The table below lists the mean nearest-neighbour distance and surface energy of 10 films with (10-10) faces, as calculated with MEAM in LAMMPS.

| crystal | crystal structure | film | mean nearest-neighbour distance (Å) | surface energy (J/m²) |
|---|---|---|---|---|
| Co(10-10) | hcp | 6.5 Å | 2.444 | 2.1 |
| Ni(10-10) | hcp | 12.7 Å | 2.460 | 1.7 |
| CoCu(10-10) | NiAs type | 6.4 Å | 2.475 | 1.6 |
| CoPt(10-10) | R-3m | 6.2 Å | 2.485 | 2.4 |
| Al3Pt2(10-10) | P-3m1 | 11.0 Å | 2.538 | 1.5 |
| Pd(10-10) | hcp | 18.8 Å | 2.711 | 1.4 |
| Al(10-10) | P6_3/mmc | 12.4 Å | 2.817 | 0.6 |
| MgAl(10-10) | R-3m | 5.3 Å | 2.898 | 0.7 |
| Li5Mg(10-10) | P-62m | 4.6 Å | 2.962 | 0.4 |
| CaMg2(10-10) | P6_3/mmc | 5.4 Å | 3.175 | 0.7 |

With 3.175 Å, CaMg2(10-10) shows the largest mean nearest-neighbour distance of the set, while Co(10-10), with 2.444 Å, shows the smallest. A tendency can be seen for the mean nearest-neighbour distance to be smaller in those crystals whose surface energy is higher. One departure from this pattern concerns CoPt(10-10) and Ni(10-10). The surface energy of CoPt(10-10) is higher (2.4 J/m² against 1.7 J/m²), while its mean nearest-neighbour distance is larger (2.485 Å against 2.460 Å).